**Exercise: formation energy, elastic constant C11, Debye temperature and elastic constant C13 for crystals of three elements**

We look at 15 crystals of three elements. The table gives their formation energy, elastic constant C11, Debye temperature and elastic constant C13. The values were calculated in UPET with PET-MAD-S 1.6.

```
crystal   structure  formation energy (eV/atom)  C11 (GPa)  elastic Debye temperature (K)  C13 (GPa)
ZrMoC2       P4/mmm                     -0.4234        388                            596        110
Al2In5N7       R-3m                     -0.2690        369                            564         92
YIn2N3        P-3m1                     -0.6464        322                            498         83
TaSiC2        P-4m2                     -0.0069        366                            476        159
TiInRu2      P4/mmm                     -0.4543        343                            391        101
Ga3In2P5        R3m                     -0.4266        132                            357         36
Be2PbP2       P-3m1                     -0.2004        142                            337         38
MgZnSe2       P-6m2                     -1.0250         89                            251         36
K2PdF4       P4/mmm                     -2.4072         50                            251         15
CdSiAs2        P3m1                     -0.0186         83                            248         37
MgHgS2        P-4m2                     -0.9429         86                            212         50
NaAgSe       P4/nmm                     -0.7503         66                            212         27
GaIn5Sb6       P3m1                     -0.2151         74                            198         23
CdPb2Se3      P-3m1                     -0.6710         77                            180         42
Hg4TeS3        P3m1                     -0.1926         67                            148         35
```

The elastic constant C11 and the elastic constant C13 mostly rise together. A crystal with a higher elastic constant C11 usually has a higher elastic constant C13. Compare Ga3In2P5 and CdPb2Se3. The elastic constant C11 is higher for Ga3In2P5, 132 GPa against 77 GPa. Still, the elastic constant C13 of Ga3In2P5 is lower, 36 GPa against 42 GPa. Of all the crystals, ZrMoC2 has the highest elastic constant C11. It is 388 GPa. At the other end stands K2PdF4, with 50 GPa.